### Crystals that contain carbon and their elastic constant C44, bulk modulus and minimum optical phonon frequency

The following table gives the elastic constant C44, bulk modulus and minimum optical phonon frequency for 16 crystals that contain carbon. Every entry is the result of an HSE06 calculation performed with the unnamed plane-wave code.

```
crystal    structure  C44 (GPa)  bulk modulus (GPa)  min. optical phonon at Γ (cm⁻¹)
Ti3VC4        I4/mmm     217.16                 294                            256.4
Mg2Sc6C        Fm-3m      65.85                  63                             42.8
Ta6CN2         P-31m     172.19                 303                            126.1
Zn2Ni6C        Fm-3m     109.76                 193                            126.0
YScCO         P6_3mc      66.98                 143                             81.5
ZrTiC2         P-3m1     183.94                 251                            111.0
YInCO         P6_3mc      61.89                 138                             61.8
Ti3C2N        I4/mmm     230.80                 291                            267.8
ZrV3C4         Pm-3m     197.09                 298                            188.4
HfMoSi2C4       P3m1       1.72                 201                             64.8
Zr3C2N        I4/mmm     186.71                 251                            190.0
Hf3C2N        I4/mmm     202.83                 261                            138.4
HfNb3CN3       Pm-3m     142.60                 324                            135.1
Ti7NbC4          R3m      66.68                 159                            201.2
HfV3C4         Pm-3m     203.64                 303                            184.2
In2Ni6C        Fm-3m      51.90                 168                             93.2
```

The bulk modulus ranges from 63 GPa for Mg2Sc6C to 324 GPa for HfNb3CN3. On the whole, crystals with a higher bulk modulus also have a higher elastic constant C44, although the rule is not without exceptions. A counterexample: HfNb3CN3 (bulk modulus 324 GPa, elastic constant C44 142.60 GPa) and Ti3C2N (bulk modulus 291 GPa, elastic constant C44 230.80 GPa). The bulk modulus of HfNb3CN3 is higher, yet its elastic constant C44 is lower. Likewise, Ta6CN2 has a higher bulk modulus than Hf3C2N, at 303 GPa against 261 GPa, while its elastic constant C44 of 172.19 GPa is nonetheless lower than the value of 202.83 GPa for Hf3C2N. If I take only the 3 crystals that contain vanadium, the mean bulk modulus comes to 298 GPa. The remaining crystals give a mean of 211 GPa.

These results do not tell us which of the crystals can be made in practice. Several of them exist only as calculated structures.